### Calculated band gap, volume per atom and effective electron mass of crystals of space group C2/m

The following values of band gap, volume per atom and effective electron mass were calculated for 11 crystals of space group C2/m with PBE, using VASP. The column of mean atomic mass follows from composition alone.

```
crystal     band gap (eV)  mean atomic mass (u)  volume per atom (Å³)  electron mass (mₑ)
YAlSi2O7             4.54                  25.8                  11.3                0.50
Zr3Hf2O10            3.41                  52.7                  11.1                0.91
NaSc2CuO4            2.72                  30.1                  12.9                0.65
Li2Al3CuO6           2.29                  21.2                   9.3                0.53
NaAg4Cl5             1.36                  63.2                  22.2                0.30
CuCrO2               1.32                  36.9                  11.1                0.87
CaMnO2               1.29                  31.8                  12.5                0.92
NaAu3S2              1.10                 113.0                  24.8                0.37
Lu4HfSe4O4           0.92                  96.8                  18.9                0.33
Sc5In2N7             0.68                  39.5                  12.0                0.41
Lu4ZrSe4O4           0.67                  90.1                  19.0                0.30
```

As a rule, though with exceptions, the crystals with a larger effective electron mass have a smaller volume per atom. CaMnO2 and Li2Al3CuO6 run against this tendency: CaMnO2 has the larger effective electron mass (0.92 mₑ against 0.53 mₑ), yet its volume per atom is larger (12.5 Å³ against 9.3 Å³). The 8 crystals that contain oxygen have a mean effective electron mass of 0.63 mₑ, the others one of 0.36 mₑ. The densities here are likely slightly low, as PBE usually overestimates volumes by a small amount.